Calculations with PET-OMAD-S in UPET 0.3.1 were carried out for 13 crystals that contain potassium, and the resulting maximum zone-centre phonon frequency without LO shift and density are tabulated below. The mean atomic mass is included for reference. It is fixed by the formula and does not come from the calculations.

```
crystal            mean atomic mass (u)  max. phonon at Γ, no LO shift (cm⁻¹)  density (g/cm³)
KHgSb (P6_3mc)                   120.48                                134.63            5.236
KSnBi (P6_3mc)                   122.26                                145.52            5.396
KCuTe (P4/nmm)                    76.75                                153.25            4.867
K6BrCl5 (Cmmm)                    40.98                                181.96            2.534
K3AuO (Pm-3m)                     66.05                                235.77            3.908
KSnP (P6_3/mmc)                   62.93                                241.52            3.421
K2GeAs2 (Ibam)                    60.13                                264.46            3.299
K2NiCl4 (P4/mmm)                  39.81                                364.67            2.377
K2As4S7 (C2/c)                    46.33                                379.92            3.155
KAlTeS (Pmm2)                     56.44                                407.15            2.977
KNbO3 (Amm2)                      36.00                                564.00            4.645
K2Be2SbAs (P-6m2)                 48.82                                564.77            3.295
KYPdO3 (Imm2)                     47.07                                626.04            5.712
```

As a rule, though not without exceptions, the mean atomic mass is lower for those crystals whose maximum zone-centre phonon frequency without LO shift is higher. Exceptions do occur. For KAlTeS, a maximum zone-centre phonon frequency without LO shift of 407.15 cm⁻¹ is found together with a mean atomic mass of 56.44 u, and for K6BrCl5, a maximum zone-centre phonon frequency without LO shift of 181.96 cm⁻¹ together with a mean atomic mass of 40.98 u. Thus KAlTeS has the higher maximum zone-centre phonon frequency without LO shift, but its mean atomic mass is higher. The table may be divided into the 3 crystals that contain oxygen and the others. The mean maximum zone-centre phonon frequency without LO shift is 475.27 cm⁻¹ in the first group and 283.79 cm⁻¹ in the second. At one end of the range lies KYPdO3, whose maximum zone-centre phonon frequency without LO shift of 626.04 cm⁻¹ is the highest in the table. At the other end lies KHgSb, with 134.63 cm⁻¹.